**Films with (100) faces: density of states near the Fermi level and work function**

This section treats 11 films with (100) faces. The table gives their density of states near the Fermi level and work function, each computed with LDA in VASP 6.6.1.

| crystal | crystal structure | film | DOS within 0.2 eV of the Fermi level (states/eV per atom) | work function (eV) |
|---|---|---|---|---|
| VIrO4(100) | Cmmm | 12.6 Å | 0.791 | 6.30 |
| NbWO4(100) | Cmmm | 6.9 Å | 0.730 | 5.44 |
| Co3Pd2PtSeO5(100) | – | 13 Å, Se at the surface | 0.408 | 5.27 |
| NiSi(100) | Pnma | 5.0 Å | 0.704 | 5.08 |
| PdPtSi2(100) | Pmn2_1 | 7.1 Å | 0.383 | 5.03 |
| CoRh(100) | Pmmn | 9.1 Å | 1.732 | 4.98 |
| TiNbO4(100) | P-42_1m | 4.7 Å | 0.594 | 4.47 |
| TaRe(100) | Cmmm | 9.4 Å | 0.884 | 4.29 |
| Ti2Ta5W7(100) | – | 11 Å, Ti at the surface | 1.090 | 4.04 |
| Al2GaAsN2(100) | I-4m2 | 8.4 Å | 0.097 | 3.95 |
| YAg2(100) | I4/mmm | 3.6 Å | 0.880 | 3.65 |

We find no clear connection between the work function and the density of states near the Fermi level of these crystals. The mean work function is 5.37 eV among the 4 crystals that contain oxygen and 4.43 eV among the others.